# Films that contain oxygen: calculated electron affinity, ionisation energy and band gap

The table below lists the electron affinity, ionisation energy and band gap of 10 films that contain oxygen, calculated with HSE03 in the unnamed plane-wave code. Structural relaxation was carried out separately, using PBEsol, before the properties were calculated.

| crystal | crystal structure | film | electron affinity (eV) | ionisation energy (eV) | band gap (eV) |
|---|---|---|---|---|---|
| SiGeO4(010) | Cmmm | 6.1 Å | 5.0 | 9.06 | 4.1 |
| TiO2(100) | P4_2/mnm | 9.2 Å | 4.9 | 8.70 | 3.8 |
| MgCdO2(10-10) | R-3m | 4.5 Å | 4.6 | 4.79 | 0.2 |
| NbVO5(010) | Cm | 3.7 Å | 4.3 | 7.74 | 3.5 |
| ZnCdO2(11-20) | P3m1 | 5.1 Å | 4.2 | 6.47 | 2.3 |
| YNbO4(100) | P2_1 | 10.2 Å | 3.8 | 7.70 | 3.9 |
| Ta2O5(010) | Cmmm | 6.5 Å | 3.3 | 6.48 | 3.2 |
| ZrTiO4(100) | Pmn2_1 | 3.9 Å | 2.9 | 8.51 | 5.7 |
| ScZnGaO4(11-20) | R3m | 4.9 Å | 2.8 | 6.58 | 3.8 |
| HfO2(100) | P4_2/nmc | 5.4 Å | 1.7 | 5.36 | 3.7 |

ZrTiO4(100) tops the table for band gap with 5.7 eV, while MgCdO2(10-10) comes last with 0.2 eV. Crystals with a higher ionisation energy generally have a larger band gap as well, although the trend is not without exceptions. The tendency does not hold for NbVO5(010) and ScZnGaO4(11-20). The ionisation energy is 7.74 eV for NbVO5(010) and 6.58 eV for ScZnGaO4(11-20), while the band gap is 3.5 eV and 3.8 eV respectively, so the band gap of NbVO5(010) is smaller.